# Crystals of space group P-43m: band gaps

Below are band gaps of 10 crystals of space group P-43m. The values come from G0W0@PBEsol calculations run in VASP. The crystal structures used here had been relaxed with PBEsol. The mean atomic mass column comes from the chemical formula, not from the calculations.

| crystal | mean atomic mass (u) | band gap (eV) |
|---|---|---|
| VCu3Se4 | 70 | 1.8 |
| Al4Sb3As | 69 | 1.4 |
| SiGe7 | 67 | 0.7 |
| Si5Sn3 | 62 | 0.8 |
| HfTi3Ni4Si4 | 56 | 1.1 |
| SiSn3C4 | 54 | 2.2 |
| Y3GaN4 | 49 | 1.2 |
| Sc3AlN4 | 27 | 3.6 |
| GaAl3N4 | 26 | 4.8 |
| AlB3N4 | 14 | 5.1 |

- Band gap is largest for AlB3N4, at 5.1 eV, and smallest for SiGe7, at 0.7 eV.
- The table shows mean atomic mass falling as band gap rises. Crystals with a larger band gap mostly have a lower mean atomic mass.
- VCu3Se4 and Si5Sn3 break the pattern. Band gap: 1.8 eV for VCu3Se4, 0.8 eV for Si5Sn3. Mean atomic mass: 70 u for VCu3Se4, 62 u for Si5Sn3, so the mean atomic mass of VCu3Se4 is higher.
- Mean band gap: 3.7 eV for the 4 crystals that contain aluminium, 1.3 eV for the rest.